### Calculated formation energy and mean nearest-neighbour distance for crystals that contain cadmium

The following formation energy and mean nearest-neighbour distance values were obtained from UPET calculations with PET-MAD-S 1.6+D3(BJ). The set comprised 11 crystals that contain cadmium. The mean atomic mass listed was obtained from the formula of each crystal.

```json
[
  {"crystal": "Cd3HgS4", "structure": "Pm", "mean atomic mass (u)": 83, "formation energy (eV/atom)": -0.709, "mean nearest-neighbour distance (Å)": 2.533},
  {"crystal": "In2CdSe4", "structure": "Aem2", "mean atomic mass (u)": 94, "formation energy (eV/atom)": -0.715, "mean nearest-neighbour distance (Å)": 2.583},
  {"crystal": "MgCdHgTe3", "structure": "C222", "mean atomic mass (u)": 120, "formation energy (eV/atom)": -0.599, "mean nearest-neighbour distance (Å)": 2.798},
  {"crystal": "Y2CdS4", "structure": "spinel", "mean atomic mass (u)": 60, "formation energy (eV/atom)": -2.049, "mean nearest-neighbour distance (Å)": 2.601},
  {"crystal": "MgCd3Te2SeS", "structure": "Pmm2", "mean atomic mass (u)": 91, "formation energy (eV/atom)": -0.817, "mean nearest-neighbour distance (Å)": 2.624},
  {"crystal": "Cd4HgTe5", "structure": "Imm2", "mean atomic mass (u)": 129, "formation energy (eV/atom)": -0.473, "mean nearest-neighbour distance (Å)": 2.819},
  {"crystal": "In2CdSe4", "structure": "I-4", "mean atomic mass (u)": 94, "formation energy (eV/atom)": -0.727, "mean nearest-neighbour distance (Å)": 2.603},
  {"crystal": "AlInCdS4", "structure": "R3m", "mean atomic mass (u)": 55, "formation energy (eV/atom)": -0.967, "mean nearest-neighbour distance (Å)": 2.371},
  {"crystal": "Cd3SeS2", "structure": "R3", "mean atomic mass (u)": 80, "formation energy (eV/atom)": -0.815, "mean nearest-neighbour distance (Å)": 2.547},
  {"crystal": "Zn2Cd2TeSe2S", "structure": "P3", "mean atomic mass (u)": 84, "formation energy (eV/atom)": -0.739, "mean nearest-neighbour distance (Å)": 2.481},
  {"crystal": "ZnCdTe2", "structure": "I-42d", "mean atomic mass (u)": 108, "formation energy (eV/atom)": -0.553, "mean nearest-neighbour distance (Å)": 2.681}
]
```

Crystals with a larger mean nearest-neighbour distance generally had a higher mean atomic mass as well. Y2CdS4 and Zn2Cd2TeSe2S went against this trend. Y2CdS4 had the larger mean nearest-neighbour distance of the two (2.601 Å against 2.481 Å), yet its mean atomic mass was lower: 60 u against 84 u. Y2CdS4 (2.601 Å) and In2CdSe4 (I-4) (2.603 Å) were nearly equal in mean nearest-neighbour distance. The mean atomic mass, however, was 60 u for Y2CdS4 and 94 u for In2CdSe4 (I-4).